# Work function and density of states near the Fermi level of films that contain lithium

The table below gives the calculated work function and density of states near the Fermi level of 10 films that contain lithium, obtained with r2SCAN in GPAW. All structures were relaxed with PBEsol before these calculations.

```
crystal,crystal structure,film,work function (eV),DOS within 0.2 eV of the Fermi level (states/eV per atom)
Li2GaAu(110),F-43m,8.7 Å,3.92,0.27
Li2TiInO4(001),–,"8 Å, In at the surface",3.76,0.22
LiPb(110),CsCl type,12.4 Å,3.71,0.29
LiTiS2(10-10),P-3m1,14.7 Å,4.62,0.51
LiGaSnAs2(11-20),–,"8 Å, Ga at the surface",4.60,0.23
LiSn2As2(11-20),–,"8 Å, Sn at the surface",4.13,0.25
Li2GaIr(110),F-43m,6.3 Å,3.74,0.22
Li2ZnGe(110),F-43m,10.8 Å,3.29,0.12
LiZnPt6(111),–,"9 Å, Li at the surface",4.87,0.92
LiZrSiAs(100),P4/nmm,7.3 Å,3.96,0.36
```

On the whole, the density of states near the Fermi level is higher where the work function is larger. Not every pair fits. LiGaSnAs2(11-20) has a work function of 4.60 eV and LiPb(110) one of 3.71 eV, yet the density of states near the Fermi level of LiGaSnAs2(11-20) (0.23 states/eV per atom) is lower than that of LiPb(110) (0.29 states/eV per atom). The density of states near the Fermi level ranges from 0.12 states/eV per atom for Li2ZnGe(110) to 0.92 states/eV per atom for LiZnPt6(111).